**Crystals of space group P-4m2 that contain germanium compared by band gap and estimated Vickers hardness**

For 6 crystals of space group P-4m2 that contain germanium we calculated the band gap and estimated Vickers hardness with PBE, using VASP. The results are collected in the table below.

```
crystal  band gap (eV)  estimated Vickers hardness (GPa)
GeC3              1.39                             34.11
Si7Ge             0.55                              9.24
Si3Ge             0.38                              8.99
SiGe3             0.17                              7.68
SiGe2Sn           0.00                              5.78
Ge3Sn             0.00                              5.11
```

Sorting by estimated Vickers hardness and by band gap gives broadly similar orders, since crystals with a higher estimated Vickers hardness tend to have a larger band gap.

With PBE, calculated band gaps are usually lower than those measured.